Listed below are the density and volume per atom of 19 crystals that contain chlorine, as calculated with PBE using VASP. The mean atomic mass is given for reference and is derived from the chemical formula alone.

```json
[
  {"crystal": "YCu6ClO8 (Fm-3m)", "mean atomic mass (u)": 39.60, "density (g/cm³)": 5.25, "volume per atom (Å³)": 12.5},
  {"crystal": "AgCl (I4mm)", "mean atomic mass (u)": 71.66, "density (g/cm³)": 5.23, "volume per atom (Å³)": 22.8},
  {"crystal": "ScAgSbCl (P4/mmm)", "mean atomic mass (u)": 77.51, "density (g/cm³)": 5.08, "volume per atom (Å³)": 25.3},
  {"crystal": "Ge2Cl (antifluorite)", "mean atomic mass (u)": 60.24, "density (g/cm³)": 4.14, "volume per atom (Å³)": 24.1},
  {"crystal": "CuCl (wurtzite)", "mean atomic mass (u)": 49.50, "density (g/cm³)": 4.11, "volume per atom (Å³)": 20.0},
  {"crystal": "HfCl2F2 (Cmmm)", "mean atomic mass (u)": 57.48, "density (g/cm³)": 4.11, "volume per atom (Å³)": 23.2},
  {"crystal": "CaBiCl3 (cubic perovskite)", "mean atomic mass (u)": 71.08, "density (g/cm³)": 3.27, "volume per atom (Å³)": 36.1},
  {"crystal": "Zr2GeCl4 (P6mm)", "mean atomic mass (u)": 56.70, "density (g/cm³)": 3.26, "volume per atom (Å³)": 28.8},
  {"crystal": "Be2SbCl (P6/mmm)", "mean atomic mass (u)": 43.81, "density (g/cm³)": 3.17, "volume per atom (Å³)": 23.0},
  {"crystal": "AlCdCl2 (I-4m2)", "mean atomic mass (u)": 52.57, "density (g/cm³)": 2.90, "volume per atom (Å³)": 30.1},
  {"crystal": "TiClF (P4/nmm)", "mean atomic mass (u)": 34.10, "density (g/cm³)": 2.60, "volume per atom (Å³)": 21.8},
  {"crystal": "Si4Cl (Im-3m)", "mean atomic mass (u)": 29.56, "density (g/cm³)": 2.48, "volume per atom (Å³)": 19.8},
  {"crystal": "Na2GaCl3 (Immm)", "mean atomic mass (u)": 37.01, "density (g/cm³)": 2.45, "volume per atom (Å³)": 25.1},
  {"crystal": "LiCl (P2_1/c)", "mean atomic mass (u)": 21.20, "density (g/cm³)": 2.10, "volume per atom (Å³)": 16.8},
  {"crystal": "NaCl (I4_1md)", "mean atomic mass (u)": 29.22, "density (g/cm³)": 2.08, "volume per atom (Å³)": 23.3},
  {"crystal": "Li3ScCl3 (P6_3mc)", "mean atomic mass (u)": 24.59, "density (g/cm³)": 2.04, "volume per atom (Å³)": 20.0},
  {"crystal": "MgCl6 (Fm-3m)", "mean atomic mass (u)": 33.86, "density (g/cm³)": 1.91, "volume per atom (Å³)": 29.5},
  {"crystal": "LiCl (P4_2/mbc)", "mean atomic mass (u)": 21.20, "density (g/cm³)": 1.58, "volume per atom (Å³)": 22.2},
  {"crystal": "K4Cl3 (P1)", "mean atomic mass (u)": 37.53, "density (g/cm³)": 1.51, "volume per atom (Å³)": 41.3}
]
```

The density is highest for YCu6ClO8 (5.25 g/cm³) and lowest for K4Cl3 (1.51 g/cm³). In general, a higher density is accompanied by a higher mean atomic mass. An exception to this trend is YCu6ClO8: its density is higher than that of CaBiCl3 (5.25 g/cm³ vs 3.27 g/cm³), yet its mean atomic mass is lower (39.60 u vs 71.08 u). CaBiCl3 is less dense than YCu6ClO8 even though its atoms are heavier on average. This follows from the volume per atom, which is 36.1 Å³ for CaBiCl3 and 12.5 Å³ for YCu6ClO8. A further exception is found for LiCl (P2_1/c) and K4Cl3: LiCl (P2_1/c) has the higher density of the two (2.10 g/cm³ against 1.51 g/cm³), yet its mean atomic mass (21.20 u) is lower than that of K4Cl3 (37.53 u). Although the atoms of K4Cl3 are heavier, K4Cl3 is the less dense of the two, because they take up more room (41.3 Å³ per atom against 16.8 Å³ for LiCl (P2_1/c)). Among the crystals in the table, 3 contain lithium. Their mean density is 1.91 g/cm³, while that of the others is 3.35 g/cm³. Although the densities of YCu6ClO8 and AgCl are almost equal, at 5.25 g/cm³ and 5.23 g/cm³, their mean atomic masses are clearly different, at 39.60 u and 71.66 u.